# Values of minimum direct gap and ionisation energy calculated for films with (0001) faces

The table lists the minimum direct gap and ionisation energy of 19 films with (0001) faces, calculated with PBE in Quantum ESPRESSO.

```
crystal           crystal structure                     film  minimum direct gap (eV)  ionisation energy (eV)
GeO2(0001)                        –   10 Å, O at the surface                     3.36                     8.3
La2Cl3F3(0001)                    –    9 Å, F at the surface                     4.36                     6.9
La2Br3Cl3(0001)                   –   9 Å, Br at the surface                     3.29                     6.8
LiTaO3(0001)                    R-3                   14.5 Å                     4.55                     6.7
TiZnO3(0001)                    R-3                   14.1 Å                     3.22                     6.4
Y2O3(0001)                    P-3m1                   17.7 Å                     4.16                     6.3
LaI3(0001)                   P6_3/m                    9.2 Å                     2.15                     5.9
Mg3Zn2O5(0001)                    –  11 Å, Zn at the surface                     2.11                     5.8
Ge15P2N18(0001)                   –    8 Å, P at the surface                     0.98                     5.7
Cu3AgO2(0001)                  R-3m                    6.2 Å                     1.08                     5.4
Rh2S3(0001)                    R-3c                   10.6 Å                     0.52                     5.2
Ge15Sb2N18(0001)                  –   8 Å, Sb at the surface                     0.74                     5.1
Sn(0001)                   P6_3/mmc          3.9 Å, H-capped                     0.50                     5.0
Al5Ga2N7(0001)                    –  15 Å, Ga at the surface                     2.41                     4.7
Ge(0001)                   P6_3/mmc          6.7 Å, H-capped                     0.60                     4.6
TiC(0001)                  P6_3/mmc                    4.3 Å                     1.01                     4.4
MgTiO3(0001)                      –   9 Å, Ti at the surface                     2.32                     4.3
SrCd2P2(0001)                     –  15 Å, Cd at the surface                     0.68                     4.2
YAl2GaO6(0001)                    –    9 Å, Y at the surface                     1.32                     2.2
```

Crystals with a larger minimum direct gap tend to have a higher ionisation energy as well. YAl2GaO6(0001) is an exception: its minimum direct gap is larger than that of Rh2S3(0001) (1.32 eV against 0.52 eV), yet its ionisation energy is lower (2.2 eV against 5.2 eV).